### Computed values for point defects in crystals that contain aluminium: substitution energy, change in volume per atom and distance to the site's neighbours

Using PET-OMat-S as implemented in UPET, the substitution energy, change in volume per atom and distance to the site's neighbours were computed for 20 point defects in crystals that contain aluminium. The table summarizes these values.

<table>
<tr><th>crystal</th><th>crystal structure</th><th>defect</th><th>substitution energy (eV)</th><th>change in volume (%)</th><th>mean distance to neighbours (Å)</th></tr>
<tr><td>Al5InN6</td><td>Cm</td><td>Pb-doped, cell of 24 atoms</td><td>5.57</td><td>5.508</td><td>2.28</td></tr>
<tr><td>AlGa2SbAs2</td><td>P3m1</td><td>Pb-doped, cell of 24 atoms</td><td>1.34</td><td>3.134</td><td>2.83</td></tr>
<tr><td>ScAlO3</td><td>R32</td><td>Zn-doped, cell of 40 atoms</td><td>4.85</td><td>1.775</td><td>2.17</td></tr>
<tr><td>MnAl</td><td>P4/mmm</td><td>Cd-doped, cell of 32 atoms</td><td>1.75</td><td>1.574</td><td>2.73</td></tr>
<tr><td>SrAl4</td><td>I4/mmm</td><td>In-doped, cell of 25 atoms</td><td>0.06</td><td>1.548</td><td>2.78</td></tr>
<tr><td>AlGa4As5</td><td>R3m</td><td>Sn-doped, cell of 40 atoms</td><td>0.86</td><td>1.501</td><td>2.64</td></tr>
<tr><td>TiNbAl5Cu</td><td>P4/mmm</td><td>Zr-doped, cell of 32 atoms</td><td>−0.15</td><td>1.421</td><td>2.92</td></tr>
<tr><td>AlInO3</td><td>R3c</td><td>Ga-doped, cell of 40 atoms</td><td>2.96</td><td>1.196</td><td>2.03</td></tr>
<tr><td>Al4CoNiRu2</td><td>R-3m</td><td>Mo-doped, cell of 32 atoms</td><td>2.09</td><td>1.059</td><td>2.59</td></tr>
<tr><td>Sc7AlN8</td><td>Cmmm</td><td>Hf-doped, cell of 32 atoms</td><td>−0.29</td><td>0.189</td><td>2.23</td></tr>
<tr><td>TiTaNbAl9</td><td>Fmm2</td><td>Zn-doped, cell of 36 atoms</td><td>0.37</td><td>0.062</td><td>2.83</td></tr>
<tr><td>HfAl3</td><td>I4/mmm</td><td>Zn-doped, cell of 32 atoms</td><td>0.15</td><td>−0.156</td><td>2.89</td></tr>
<tr><td>AlP</td><td>Imm2</td><td>S-doped, +0.8% biaxial strain in the (110) plane, cell of 32 atoms</td><td>−0.34</td><td>−0.227</td><td>2.46</td></tr>
<tr><td>ThAl2</td><td>cubic Laves</td><td>Ge-doped, cell of 24 atoms</td><td>0.04</td><td>−0.305</td><td>2.91</td></tr>
<tr><td>TiNbAlC</td><td>P-3m1</td><td>Mo-doped, cell of 32 atoms</td><td>0.65</td><td>−0.534</td><td>2.11</td></tr>
<tr><td>TaNbAl6</td><td>Cmmm</td><td>Cu-doped, cell of 32 atoms</td><td>0.38</td><td>−0.636</td><td>2.79</td></tr>
<tr><td>Al3BiO6</td><td>R3</td><td>Sn-doped, cell of 40 atoms</td><td>0.04</td><td>−0.817</td><td>2.24</td></tr>
<tr><td>AlGa5As5P</td><td>Pm</td><td>Fe-doped, cell of 24 atoms</td><td>1.72</td><td>−0.859</td><td>2.40</td></tr>
<tr><td>Al4In2As5P</td><td>P3m1</td><td>Be-doped, cell of 36 atoms</td><td>1.04</td><td>−0.897</td><td>2.62</td></tr>
<tr><td>ZrHfAl4C5</td><td>R3m</td><td>Si-doped, cell of 33 atoms</td><td>−0.96</td><td>−1.048</td><td>1.90</td></tr>
</table>

- In this table, the change in volume per atom and the distance to the site's neighbours show no clear relation to each other.
- Of the crystals listed, 3 contain oxygen. Their mean distance to the site's neighbours is 2.15 Å, while the mean for all others is 2.58 Å.
- Among the crystals in the table, Zr-doped TiNbAl5Cu has the largest distance to the site's neighbours, at 2.92 Å, and Si-doped ZrHfAl4C5 the smallest, at 1.90 Å.

All defects considered here are neutral. Their energies are given for atoms exchanged with the pure elements.